Gap between filled and empty levels, defect formation energy and outward shift of the neighbours for a set of point defects in crystals that contain sulfur

For 13 point defects in crystals that contain sulfur I calculated the gap between filled and empty levels, defect formation energy and outward shift of the neighbours with PBEsol, running the calculations in Quantum ESPRESSO. The table lists the results.

| crystal | crystal structure | defect | gap between filled and empty levels (eV) | defect formation energy (eV) | mean outward shift of neighbours (Å) |
|---|---|---|---|---|---|
| LiHS | Pmc2_1 | S vacancy (site 2 of 2), cell of 23 atoms | 3.44 | 2.3 | -1.58 |
| Zn2Cd2SeS3 | Pm | S vacancy (site 1 of 3), cell of 31 atoms | 1.74 | 2.1 | -0.30 |
| Cd3SeS2 | P31m | S vacancy (site 2 of 2), cell of 35 atoms | 1.41 | 2.5 | -0.24 |
| TiSn3S8 | R-3m | Sn vacancy, cell of 23 atoms | 0.82 | 2.0 | -0.17 |
| Pb4Te2SeS | Pmm2 | S-on-Te antisite (site 1 of 2), cell of 32 atoms | 0.15 | -0.3 | -0.14 |
| Zn2SeS | P3m1 | S vacancy (site 2 of 3), cell of 35 atoms | 1.33 | 3.7 | -0.12 |
| Pb5SeS4 | R-3m | S vacancy (site 1 of 2), cell of 29 atoms | 0.18 | 2.1 | -0.07 |
| Cd2SeS | P4/mmm | S-on-Se antisite, cell of 32 atoms | 0.00 | -0.2 | -0.05 |
| WS2 | – | S-on-W antisite, sheet, cell of 36 atoms | 0.46 | 7.4 | 0.05 |
| Pb3SeS2 | P-3m1 | Pb vacancy (next to 3 S and 3 Se), cell of 23 atoms | 0.00 | 2.3 | 0.08 |
| Hf2TiS6 | – | Hf-on-Ti antisite, sheet, cell of 36 atoms | 0.65 | -0.8 | 0.09 |
| HgPbS2 | R3m | Hg-on-Pb antisite, cell of 28 atoms | 0.79 | 0.8 | 0.09 |
| LiZnPS4 | I-4 | Zn-on-P antisite, cell of 35 atoms | 0.00 | 3.6 | 0.18 |

The outward shift of the neighbours ranges from -1.58 Å for the S vacancy in LiHS up to 0.18 Å for the Zn-on-P antisite in LiZnPS4. Most crystals with a larger outward shift of the neighbours come out with a smaller gap between filled and empty levels. Compare the Hg-on-Pb antisite in HgPbS2 with the S-on-Te antisite in Pb4Te2SeS. With 0.09 Å against -0.14 Å, the Hg-on-Pb antisite in HgPbS2 has a larger outward shift of the neighbours, yet its gap between filled and empty levels of 0.79 eV is larger than the 0.15 eV of the S-on-Te antisite in Pb4Te2SeS. The defects are neutral, and their energies are for atoms exchanged with the pure elements.